Below are the gap between filled and empty levels and maximum atomic spin moment of 9 point defects in crystals that contain nitrogen. All values come from calculations with PBE in Quantum ESPRESSO 7.5.

| crystal | crystal structure | defect | gap between filled and empty levels (eV) | max. spin moment of an atom (μB) |
|---|---|---|---|---|
| Si3N4 | P31c | Se-doped, cell of 28 atoms | 0.5 | 0.08 |
| Si2N2O | Cmc2_1 | 8.33% Bi | 0.3 | 0.23 |
| YScAl4N6 | Cm | 8.33% C | 0.3 | 0.39 |
| GaInN2 | P-4m2 | Co-doped, −2% biaxial strain in the (001) plane, cell of 32 atoms | 0.0 | 2.49 |
| Ga3In5N8 | P-4 | In vacancy (site 4 of 4), cell of 31 atoms | 0.0 | 0.50 |
| AlIn5N6 | P3m1 | In vacancy (site 1 of 5), cell of 35 atoms | 0.0 | 0.59 |
| CaLi3MnN3 | R-3 | Sb-doped, cell of 32 atoms | 0.0 | 1.95 |
| Sn3N4 | Fd-3m | Sn vacancy (6-fold site), cell of 27 atoms | 0.0 | 0.47 |
| MgSiN2 | Pna2_1 | 25% B | 0.0 | 0.15 |

Crystals with a larger gap between filled and empty levels tend to have a smaller maximum atomic spin moment, though not without exception. The trend does not hold for YScAl4N6 with 8.33% C and MgSiN2 with 25% B. Although YScAl4N6 with 8.33% C has the larger gap between filled and empty levels, 0.3 eV compared with 0.0 eV, its maximum atomic spin moment of 0.39 μB is larger than that of MgSiN2 with 25% B, 0.15 μB. The largest maximum atomic spin moment belongs to Co-doped GaInN2, at 2.49 μB. The smallest maximum atomic spin moment belongs to Se-doped Si3N4, at 0.08 μB. The 3 crystals that contain silicon have a mean maximum atomic spin moment of 0.15 μB. For the others, the mean is 1.06 μB.